### Calculated density of states near the Fermi level and elastic constant C12 for crystals that contain lithium

What follows is a table of density of states near the Fermi level and elastic constant C12 for 9 crystals that contain lithium, computed with PBEsol in the unnamed plane-wave code.

| crystal | structure | DOS within 0.2 eV of the Fermi level (states/eV per atom) | C12 (GPa) |
|---|---|---|---|
| Li4InAg2Bi | R3m | 0.254 | 34 |
| LiScAuSn | F-43m | 0.540 | 87 |
| LiTiCo6C2 | P4/mmm | 0.627 | 117 |
| Li5HfAs2N | P4/mmm | 0.106 | 30 |
| CaLiGa | P-6m2 | 0.841 | 27 |
| LiIn2TlC2 | P-6m2 | 0.229 | 39 |
| LiSc2Co | Heusler | 0.653 | 51 |
| LiInAuSn | F-43m | 0.449 | 67 |
| LiZnAuSn | F-43m | 0.239 | 79 |

Knowing the elastic constant C12 of a crystal here tells you little about its density of states near the Fermi level. The density of states near the Fermi level ranges from 0.106 states/eV per atom for Li5HfAs2N up to 0.841 states/eV per atom for CaLiGa.